## Crystals that contain bismuth: band gap, effective hole mass, formation energy and mean nearest-neighbour distance

To get a feel for how such data can be read, we start from a table of 11 crystals that contain bismuth. Their band gap, effective hole mass, formation energy and mean nearest-neighbour distance were calculated with rev-vdW-DF2 in VASP.

| crystal | structure | band gap (eV) | hole mass (mₑ) | formation energy (eV/atom) | mean nearest-neighbour distance (Å) |
|---|---|---|---|---|---|
| AgBiHN | R3m | 0.5 | 0.612 | 0.573 | 2.119 |
| GeBiSbTe4 | C2/m | 0.3 | 0.063 | -0.152 | 3.012 |
| AgBiPCl | R3m | 0.5 | 0.480 | -0.254 | 2.743 |
| Bi3Sb3Te3Se4S2 | P1 | 0.5 | 0.247 | -0.259 | 2.830 |
| BiSbTeSeS | Cm | 0.4 | 0.282 | -0.276 | 2.818 |
| BiSbSeS2 | R3m | 0.3 | 0.354 | -0.395 | 2.809 |
| Bi5SbS9 | Cm | 0.5 | 0.464 | -0.450 | 2.764 |
| BiSeCl | Pnma | 1.6 | 1.179 | -0.731 | 2.847 |
| Bi4SeS3Cl4 | Pm | 1.7 | 0.806 | -0.782 | 2.762 |
| BiClO | P4/nmm | 2.6 | 1.159 | -1.464 | 2.579 |
| Ca2TaBiO6 | Pmm2 | 1.5 | 1.242 | -2.571 | 2.060 |

- Of all the crystals listed, Ca2TaBiO6 has the largest effective hole mass (1.242 mₑ) and GeBiSbTe4 the smallest (0.063 mₑ).
- As a rule of thumb for this table, a larger band gap mostly comes with a larger effective hole mass, even if not every pair of crystals follows it.
- An exception can be found in Bi3Sb3Te3Se4S2 and BiSbSeS2. With 0.5 eV, Bi3Sb3Te3Se4S2 has a larger band gap than BiSbSeS2 with 0.3 eV, yet its effective hole mass (0.247 mₑ) is smaller than the effective hole mass of BiSbSeS2 (0.354 mₑ).
- We see the same kind of exception when we compare Bi4SeS3Cl4 with Ca2TaBiO6. The band gap of Bi4SeS3Cl4 is larger, 1.7 eV rather than 1.5 eV, but its effective hole mass is smaller, with 0.806 mₑ for Bi4SeS3Cl4 and 1.242 mₑ for Ca2TaBiO6.
- It can also help to split the table into groups. The 5 crystals that contain antimony have a mean effective hole mass of 0.282 mₑ, while the rest have a mean of 0.913 mₑ.